The following 8 point defects in crystals that contain aluminium were calculated with r2SCAN in the unnamed plane-wave code. The table gives their distance to the site's neighbours, change in volume per atom and density of states near the Fermi level.

| crystal | crystal structure | defect | mean distance to neighbours (Å) | change in volume (%) | DOS within 0.4 eV of the Fermi level (states/eV per atom) |
|---|---|---|---|---|---|
| Ti2AlC | P6_3/mmc | 12.5% Sn | 2.99 | 0.81 | 0.36 |
| Ti5Al2C3 | R-3m | Zn-doped, cell of 40 atoms | 2.97 | −0.03 | 0.35 |
| TiAl3 | I4/mmm | 8.33% In | 2.90 | 3.01 | 0.37 |
| TiAl2 | I4_1/amd | Ge-doped, cell of 24 atoms | 2.83 | −0.31 | 0.44 |
| Al6Ni3PtRu2 | P4/mmm | Ag-doped, cell of 48 atoms | 2.78 | 0.60 | 0.36 |
| NbAlRu2 | Heusler | Si-doped, cell of 32 atoms | 2.64 | −0.60 | 0.29 |
| Al2Cu | I4/mcm | 25% V | 2.57 | 3.26 | 0.49 |
| HfNbAlC | P-3m1 | N-doped, cell of 32 atoms | 2.23 | −0.81 | 0.32 |

There is a positive tendency: where the change in volume per atom is larger, the density of states near the Fermi level is usually higher. Ti2AlC with 12.5% Sn is an exception to this: its change in volume per atom is larger than that of Ge-doped TiAl2 (0.81 % against −0.31 %), yet its density of states near the Fermi level is lower (0.36 states/eV per atom against 0.44 states/eV per atom). Al2Cu with 25% V shows the highest density of states near the Fermi level in the table (0.49 states/eV per atom). The lowest density of states near the Fermi level belongs to Si-doped NbAlRu2 (0.29 states/eV per atom).